**Volumes per atom of crystals of space group Fd-3m that contain tellurium**

Calculations with PBEsol in VASP were performed for 9 crystals of space group Fd-3m that contain tellurium, and the resulting volumes per atom are collected in the table below. The mean atomic mass is determined by the formula alone and does not come from the calculations.

<table>
<tr><th>crystal</th><th>mean atomic mass (u)</th><th>volume per atom (Å³)</th></tr>
<tr><td>KTe2O6</td><td>43.37</td><td>15.63</td></tr>
<tr><td>HfTe2</td><td>144.56</td><td>29.52</td></tr>
<tr><td>LiSbTe2</td><td>95.97</td><td>27.34</td></tr>
<tr><td>CsTe2O6</td><td>53.79</td><td>15.88</td></tr>
<tr><td>MgHgTe2</td><td>120.02</td><td>26.85</td></tr>
<tr><td>TiTe2</td><td>101.02</td><td>26.22</td></tr>
<tr><td>CdPbTe2</td><td>143.70</td><td>30.08</td></tr>
<tr><td>SnTe2</td><td>124.64</td><td>30.38</td></tr>
<tr><td>ZrTe2</td><td>115.47</td><td>29.78</td></tr>
</table>

Crystals with a larger volume per atom mostly have a higher mean atomic mass as well. An exception is found in SnTe2 and HfTe2: SnTe2 has the larger volume per atom of the two (30.38 Å³ against 29.52 Å³), yet its mean atomic mass is lower than that of HfTe2 (124.64 u against 144.56 u).